The ionisation energy, band gap and electron affinity of films that contain iodine

For 14 films that contain iodine, the ionisation energy, band gap and electron affinity were calculated with HSE06@PBE using GPAW, and the results are collected in the table below. The crystal structures used in these calculations had previously been relaxed with PBE.

| crystal | crystal structure | film | ionisation energy (eV) | band gap (eV) | electron affinity (eV) |
|---|---|---|---|---|---|
| Cs2SnI6(111) | Fm-3m | 13.9 Å | 6.36 | 1.205 | 5.157 |
| Cs2SnI4Br2(101) | I4/mmm | 20.5 Å | 6.32 | 1.302 | 5.015 |
| BiSI(010) | Pnma | 4.2 Å | 6.86 | 2.624 | 4.234 |
| Zn2As3I(001) | C2/c | 3.9 Å | 5.43 | 1.813 | 3.615 |
| Ag2IBr(100) | P4/nmm | 4.3 Å | 6.49 | 3.084 | 3.405 |
| CsInI2(10-10) | P-3m1 | 4.5 Å | 5.55 | 3.008 | 2.542 |
| Na5I2Cl3(100) | C2/m | 6.1 Å | 6.40 | 4.043 | 2.354 |
| Sr2IBrCl2(11-20) | R3m | 4.8 Å | 7.06 | 5.067 | 1.995 |
| LiI(110) | rock salt | 8.5 Å | 6.63 | 4.671 | 1.961 |
| CaIF(11-20) | P6_3/mmc | 11.0 Å | 6.55 | 4.722 | 1.829 |
| RbNaICl(110) | P4mm | 9.7 Å | 6.39 | 4.748 | 1.646 |
| CsRbI2(11-20) | R-3m | 5.4 Å | 6.11 | 4.599 | 1.509 |
| CsI(110) | rock salt | 11.1 Å | 5.85 | 4.361 | 1.487 |
| Rb2KI3(001) | – | 11 Å, Rb at the surface | 6.17 | 4.801 | 1.369 |

The band gap and the electron affinity tend to move in opposite directions: crystals with a larger band gap mostly show a smaller electron affinity. Sr2IBrCl2(11-20) departs from this tendency: its band gap is larger than that of CsI(110) (5.067 eV against 4.361 eV), yet its electron affinity is larger (1.995 eV against 1.487 eV). The 3 crystals that contain rubidium have a mean band gap of 4.716 eV, against 3.264 eV for the remaining crystals.